Crystals of two elements compared by formation energy and maximum zone-centre phonon frequency without LO shift

The table below lists 18 crystals of two elements with their formation energy and maximum zone-centre phonon frequency without LO shift, all of them calculated with rev-vdW-DF2 in Quantum ESPRESSO.

```
crystal    structure  formation energy (eV/atom)  max. phonon at Γ, no LO shift (cm⁻¹)
GeTe             R3m                     -0.1147                                   133
PtTe2      CdI2 type                     -0.3384                                   170
HfTe2      CdI2 type                     -0.8257                                   178
HfTe2       P6_3/mmc                     -0.6864                                   186
PtSe2      CdI2 type                     -0.3749                                   212
PbS           P6_3mc                     -0.5979                                   238
LiCl          I4/mmm                     -1.9352                                   274
ZrS2       CdI2 type                     -1.7152                                   319
HgF           I4/mmm                     -1.2686                                   334
TiSe5           Cmcm                     -0.5880                                   335
HfS2        P6_3/mmc                     -1.5080                                   374
WS2         P6_3/mmc                     -0.9660                                   430
BSb            P-6m2                      0.8549                                   703
SnC         P6_3/mmc                      1.2958                                   704
BAs         P6_3/mmc                      0.4200                                   819
BN       zinc blende                     -1.3702                                  1033
BN          wurtzite                     -1.3514                                  1116
Si3H           P-3m1                      0.0405                                  2124
```

Sorting by formation energy leaves the maximum zone-centre phonon frequencies without LO shift scattered, so for this set there is no clear link between them. The mean maximum zone-centre phonon frequency without LO shift is 918 cm⁻¹ for the 4 crystals that contain boron and 429 cm⁻¹ for all the rest.